Calculated minimum direct gap and mean nearest-neighbour distance of films that contain selenium

This table covers 8 films that contain selenium. For each, it gives the minimum direct gap and mean nearest-neighbour distance. We calculated them with AM05 in SIESTA 5.4.2.

| crystal | crystal structure | film | minimum direct gap (eV) | mean nearest-neighbour distance (Å) |
|---|---|---|---|---|
| Zn5TeSe2S2(100) | I-4m2 | 8.1 Å | 1.81 | 2.3879 |
| SrMgTeSe(11-20) | R3m | 8.7 Å | 1.93 | 2.7591 |
| ZnCd2SeS2(11-20) | P3m1 | 6.2 Å | 2.05 | 2.4180 |
| Cd2SeS(100) | Pmn2_1 | 4.3 Å | 2.29 | 2.4979 |
| NaBiSeS(11-20) | R3m | 6.1 Å | 0.70 | 2.7213 |
| Na4SeS(101) | P4/mmm | 7.7 Å | 2.48 | 2.8424 |
| MgZnSe2(10-10) | P6_3mc | 7.2 Å | 2.06 | 2.4638 |
| Cd3TeSeS(010) | Cm | 8.7 Å | 1.68 | 2.5783 |

In this set, the mean nearest-neighbour distance does not follow the minimum direct gap in any clear way. Na4SeS(101) has the largest minimum direct gap in the table, 2.48 eV. NaBiSeS(11-20) has the smallest, 0.70 eV.